Below are 17 crystals that contain sulfur with their minimum direct gaps. The values come from calculations with optB88-vdW, run in VASP 6.6.1. Before these calculations, all crystal structures had been relaxed with r2SCAN. The mean atomic mass comes from the chemical formula, not from the calculations.

```
crystal             minimum direct gap (eV)  mean atomic mass (u)
Zn4TeSe2S (P3m1)                       0.30                 72.39
CuAu2PS4 (I-4)                         0.41                 77.09
Zn2CdTe2S (Cm)                         0.60                 88.40
Cd2Pb2TeS3 (R3m)                       0.64                107.88
GaInAg2S4 (I-4)                        0.67                 66.07
Zn5PbS6 (P3m1)                         1.06                 60.54
FeS2 (Pnnm)                            1.24                 39.99
BeCd3SeS3 (R3m)                        1.43                 65.17
Ag2GePbS4 (Ama2)                       1.49                 77.98
Ga2HgS4 (I-4)                          1.58                 66.90
Mg2CdSe2S (Cmc2_1)                     2.09                 58.50
ZnS (R3m)                              2.12                 48.72
Li2CuPS4 (I-4)                         2.14                 29.58
K2GaInS4 (I-4)                         2.16                 48.87
Na3Y3Se5S (Cm)                         2.36                 63.55
Mg2ZnSe2S (Cmc2_1)                     2.46                 50.67
Li2GaInS4 (I-4)                        2.53                 40.83
```

The minimum direct gap ranges from 0.30 eV for Zn4TeSe2S to 2.53 eV for Li2GaInS4. A higher mean atomic mass goes with a smaller minimum direct gap in most cases here. One exception is Na3Y3Se5S against FeS2. Na3Y3Se5S has the higher mean atomic mass (63.55 u against 39.99 u), but its minimum direct gap is larger: 2.36 eV against 1.24 eV. The table can be split by whether the crystals contain tellurium. The 3 that do have a mean minimum direct gap of 0.51 eV. The others have a mean of 1.70 eV.